**Computed longitudinal speed of sound, Poisson's ratio, volume per atom and elastic constant C12 of crystals that contain beryllium**

Listed below are the longitudinal speed of sound, Poisson's ratio, volume per atom and elastic constant C12 of 8 crystals that contain beryllium. The values were calculated with MACE at the MACE-MPA-0 level.

| crystal | structure | longitudinal speed of sound (km/s) | Poisson's ratio | volume per atom (Å³) | C12 (GPa) |
|---|---|---|---|---|---|
| MgBe4Au3 | R3 | 4.02 | 0.4010 | 13.08 | 125 |
| CrBeN2 | P6_3/mmc | 8.98 | 0.3421 | 7.28 | 270 |
| BeGeAsP | R3m | 5.79 | 0.2986 | 18.90 | 56 |
| Zn4BeSe5 | I-4 | 4.52 | 0.2932 | 22.37 | 41 |
| BeNi | CsCl type | 6.76 | 0.2760 | 8.98 | 126 |
| BeTeO4 | I-4 | 3.77 | 0.2086 | 14.80 | −10 |
| BeSeO4 | I-4 | 4.84 | 0.1648 | 13.63 | −12 |
| BeSO4 | I-4 | 5.58 | 0.1108 | 12.37 | −19 |

The Poisson's ratios range from 0.1108 for BeSO4 to 0.4010 for MgBe4Au3. As a general tendency, crystals whose elastic constant C12 is higher also have a higher Poisson's ratio. An exception is provided by BeNi and BeGeAsP: BeNi has the higher elastic constant C12 (126 GPa against 56 GPa), yet its Poisson's ratio is lower (0.2760 against 0.2986).